Using UPET 0.3.1 with PET-OMat-S, maximum zone-centre phonon frequency without LO shift and density were computed for 12 crystals that contain oxygen, and these values make up the table below.

<table>
<tr><th>crystal</th><th>max. phonon at Γ, no LO shift (cm⁻¹)</th><th>density (g/cm³)</th></tr>
<tr><td>Ba2VSbO6 (Fm-3m)</td><td>735.42</td><td>6.501</td></tr>
<tr><td>BaCo2CO (Fmmm)</td><td>869.59</td><td>5.377</td></tr>
<tr><td>WTeO6 (P2_1)</td><td>972.26</td><td>6.221</td></tr>
<tr><td>SrMgO2 (Pnma)</td><td>547.35</td><td>4.380</td></tr>
<tr><td>HfSn5O6 (P-6)</td><td>616.57</td><td>7.194</td></tr>
<tr><td>NbV2IrO8 (C2/m)</td><td>703.93</td><td>6.466</td></tr>
<tr><td>V2Cu2O7 (C2/m)</td><td>881.00</td><td>3.438</td></tr>
<tr><td>Zn5CoO6 (P3m1)</td><td>530.99</td><td>5.380</td></tr>
<tr><td>MoTeO6 (P4/mmm)</td><td>890.90</td><td>4.771</td></tr>
<tr><td>Ti2NiCuO6 (R3)</td><td>650.83</td><td>5.004</td></tr>
<tr><td>NbVO4 (P-4m2)</td><td>651.85</td><td>5.504</td></tr>
<tr><td>NbMo3O8 (P2/m)</td><td>664.63</td><td>5.735</td></tr>
</table>

Plotted against each other, maximum zone-centre phonon frequency without LO shift and density would show no clear trend in this table. At the top of the range stands HfSn5O6, with a density of 7.194 g/cm³. At the bottom stands V2Cu2O7, with 3.438 g/cm³. For BaCo2CO the maximum zone-centre phonon frequency without LO shift is 869.59 cm⁻¹, for V2Cu2O7 it is 881.00 cm⁻¹, nearly equal. Their density, however, is 5.377 g/cm³ and 3.438 g/cm³ respectively. These calculations say nothing about whether each crystal can be made, and some are known only on paper.